## Band gap and mean nearest-neighbour distance for a set of crystals of space group R3m

Listed are 13 crystals of space group R3m and their band gap and mean nearest-neighbour distance. The calculations used r2SCAN and were carried out in VASP 6.6.1. The mean atomic mass is taken from the formula of each crystal. It is not a result of the calculations.

| crystal | mean atomic mass (u) | band gap (eV) | mean nearest-neighbour distance (Å) |
|---|---|---|---|
| SbP | 76.37 | 0.0 | 2.638 |
| Al3B2As2P3 | 34.53 | 0.8 | 2.182 |
| HgSiN2 | 64.17 | 0.0 | 1.850 |
| ZnAlSbTe | 85.43 | 1.6 | 2.639 |
| Cd4HgS5 | 81.05 | 0.9 | 2.550 |
| Ni2MoSi3 | 49.60 | 0.0 | 2.319 |
| CuGeP2 | 49.53 | 0.0 | 2.265 |
| V6Bi3Sb | 105.44 | 0.0 | 2.683 |
| Hg2SeS | 128.05 | 0.0 | 2.596 |
| ZnCdIN | 79.67 | 0.0 | 2.462 |
| Al2In2Sb3N | 82.86 | 0.0 | 2.464 |
| ScInS2 | 55.97 | 0.5 | 2.718 |
| Cd3PbTe4 | 131.85 | 1.3 | 2.875 |

Crystals with a higher mean atomic mass tend to have a larger mean nearest-neighbour distance as well. Al2In2Sb3N and ScInS2 go against this. Although Al2In2Sb3N has the higher mean atomic mass of the two (82.86 u and 55.97 u), its mean nearest-neighbour distance of 2.464 Å is smaller than the 2.718 Å of ScInS2. At one end of the mean nearest-neighbour distance column stands Cd3PbTe4 with 2.875 Å. At the other end stands HgSiN2 with 1.850 Å. These results say nothing about whether each crystal can actually be made. Some are known only from calculations.